Crystals of space group I4/mmm that contain oxygen: refractive index and shear modulus

The refractive index and shear modulus given here for 15 crystals of space group I4/mmm that contain oxygen are computed values. They come from PBEsol calculations carried out with VASP.

```
crystal,long-wavelength refractive index,shear modulus (GPa)
Mg4ZnO5,1.887,113.49
Sr2SiO4,1.962,84.75
BaLi2Ta2O7,2.202,81.73
Sr2TiO4,2.248,80.10
Ba2HfO4,2.111,63.33
La2ZnO4,2.290,61.36
Ba2ZrO4,2.139,60.04
K2SrNb2O7,2.141,57.97
Ta2O5,2.049,54.79
Ba2SnO4,2.095,54.57
Hf2N2O,2.326,43.68
BaO2,1.916,40.10
Zr2N2O,2.436,38.63
Y2SeO2,2.512,31.50
K2HgO2,1.779,15.75
```

Within this set, the refractive index does not follow the shear modulus in any evident way. Of all crystals listed, Mg4ZnO5 has the highest shear modulus (113.49 GPa). K2HgO2 has the lowest shear modulus (15.75 GPa).